**Results for point defects in crystals that contain oxygen: distance to the site's neighbours and substitution energy**

The table lists 13 point defects in crystals that contain oxygen together with their distance to the site's neighbours and substitution energy. All values were calculated with LDA in Quantum ESPRESSO.

| crystal | crystal structure | defect | mean distance to neighbours (Å) | substitution energy (eV) |
|---|---|---|---|---|
| ZrO2 | P4_2/nmc | Bi-doped, cell of 24 atoms | 2.30 | 8.48 |
| WO3 | P4/nmm | P-doped, −0.8% biaxial strain in the (001) plane, cell of 32 atoms | 2.20 | 6.97 |
| Li2MnO3 | C2/m | Pt-doped, cell of 36 atoms | 2.09 | 6.47 |
| VO2 | P4_2/mnm | N-doped, cell of 24 atoms | 1.84 | 3.15 |
| TiO2 | Cmmm | V-doped, +3% biaxial strain in the (110) plane, cell of 24 atoms | 1.93 | 2.55 |
| Cu2O | Pn-3m | F-doped, cell of 24 atoms | 1.95 | 1.74 |
| NaNbO3 | R3c | Ti-doped, cell of 40 atoms | 1.94 | 1.57 |
| TiMnIn2O6 | P-6m2 | Pb-doped, cell of 30 atoms | 2.49 | 0.55 |
| KLiMnO2 | C2/m | Fe-doped, cell of 30 atoms | 1.97 | 0.42 |
| Sr3Ca2O5 | C2/m | Sc-doped, cell of 30 atoms | 2.21 | -0.29 |
| CuAuO | Cmme | Hg-doped, cell of 24 atoms | 2.49 | -0.39 |
| WMoO6 | P4mm | Ta-doped, cell of 32 atoms | 1.96 | -0.51 |
| MgZnCd2O4 | P3m1 | Ga-doped, cell of 32 atoms | 1.86 | -2.21 |

Knowing the substitution energy of a crystal here tells us little about its distance to the site's neighbours. The two are not clearly related. Bi-doped ZrO2 has the highest substitution energy in the table, 8.48 eV. At the other end, Ga-doped MgZnCd2O4 has the lowest substitution energy, -2.21 eV. We treat the defects as neutral. Each energy assumes that atoms are exchanged with the pure elements.